# Crystals that contain thorium, density, mean nearest-neighbour distance and density of states near the Fermi level from calculation

The table lists the calculated density, mean nearest-neighbour distance and density of states near the Fermi level of 11 crystals that contain thorium, obtained with PBEsol in the unnamed plane-wave code.

```
crystal,density (g/cm³),mean nearest-neighbour distance (Å),DOS within 0.2 eV of the Fermi level (states/eV per atom)
ThRu2B2 (Fddd),10.4,2.223,0.3
ThCoPb (P-62m),13.0,2.852,0.4
Th2CoN3 (Immm),11.4,2.106,0.4
ThGaRh (P-62m),11.3,2.771,0.6
ThInIr (P-62m),13.5,2.879,0.7
ThPtPb (P-62m),14.7,2.935,0.7
Th2Ge (I4/mcm),11.1,3.077,0.7
ThMg2 (cubic Laves),6.2,3.163,0.9
ThIr5 (P6/mmm),19.1,2.706,1.1
ThSi (CsCl type),9.4,3.107,1.4
ThY (CsCl type),8.6,3.421,1.6
```

Of the crystals listed, ThY has the largest mean nearest-neighbour distance (3.421 Å) and Th2CoN3 the smallest mean nearest-neighbour distance (2.106 Å). Mean nearest-neighbour distance and density of states near the Fermi level tend to rise together, a larger mean nearest-neighbour distance mostly going with a higher density of states near the Fermi level. Although the mean nearest-neighbour distance of ThInIr is larger than that of ThIr5 (2.879 Å against 2.706 Å), its density of states near the Fermi level is lower (0.7 states/eV per atom against 1.1 states/eV per atom). The mean nearest-neighbour distance of Th2Ge (3.077 Å) is close to that of ThSi (3.107 Å), while the density of states near the Fermi level is 0.7 states/eV per atom and 1.4 states/eV per atom respectively.